### Minimum direct gaps of crystals of two elements

This entry gives minimum direct gaps for 10 crystals of two elements. The values come from SCAN calculations in VASP 6.6.1. Before these calculations, all structures had been relaxed with r2SCAN. The column for mean atomic mass is not computed. It is taken from the chemical formula.

| crystal | structure | mean atomic mass (u) | minimum direct gap (eV) |
|---|---|---|---|
| BeF2 | P6_222 | 15.67 | 8.930 |
| V2O5 | P2_1/c | 25.98 | 1.941 |
| In2O3 | Pnma | 55.53 | 0.814 |
| InS | I4/mcm | 73.44 | 0.461 |
| MgC2 | I4/mmm | 16.11 | 3.853 |
| In2O3 | Ia-3 | 55.53 | 1.524 |
| Si5Sn3 | P-43m | 62.07 | 0.816 |
| Ta2O5 | I4/mmm | 63.13 | 2.042 |
| In3Ru | P4_2/mnm | 111.38 | 0.860 |
| SrCl2 | fluorite | 52.84 | 5.970 |

BeF2 has the largest minimum direct gap in the table, 8.930 eV. InS has the smallest minimum direct gap, 0.461 eV. A higher mean atomic mass mostly goes with a smaller minimum direct gap in this table.

Compare Ta2O5 with In2O3 (Pnma). Ta2O5 has the higher mean atomic mass (63.13 u against 55.53 u), but its minimum direct gap is larger (2.042 eV against 0.814 eV). Crystals that contain indium number 4. On average their minimum direct gap is 0.915 eV. For the remaining crystals it is 3.925 eV.